Minimum optical phonon frequency and volume per atom of crystals of two elements from calculation

We calculated the minimum optical phonon frequency and volume per atom of 14 crystals of two elements with PBE, using GPAW, and collect the results in the table below.

```
crystal    structure  min. optical phonon at Γ (cm⁻¹)  volume per atom (Å³)
CdSb2         Pna2_1                            30.00                36.750
SnS2           I-42d                            66.84                30.609
Si3Sn          P-4m2                            97.99                23.891
Si3Ge7           R3m                            50.97                22.810
SiGe            Ama2                            68.41                22.092
LuAg2         I4/mmm                           108.39                20.690
CaPd2    cubic Laves                            65.01                19.328
HfV          WC type                            62.63                18.699
TaW2          I4/mmm                           158.28                16.713
TiW             Cmmm                           144.83                16.159
RuSi2       fluorite                           248.85                15.334
Fe3Sn     Cu3Au type                           127.28                13.884
Co3W      Cu3Au type                           152.89                11.649
V2C        CdI2 type                           213.48                10.989
```

The largest volume per atom in the table belongs to CdSb2 (36.750 Å³) and the smallest volume per atom to V2C (10.989 Å³). The minimum optical phonon frequency and the volume per atom are inversely correlated: where the minimum optical phonon frequency is higher, the volume per atom is usually smaller. Comparing Si3Sn and HfV shows a deviation from this behaviour, since Si3Sn combines a higher minimum optical phonon frequency (97.99 cm⁻¹ against 62.63 cm⁻¹) with a volume per atom that is larger (23.891 Å³ against 18.699 Å³). For the 3 crystals that contain tungsten, we obtain a mean volume per atom of 14.840 Å³, while the rest average 21.371 Å³.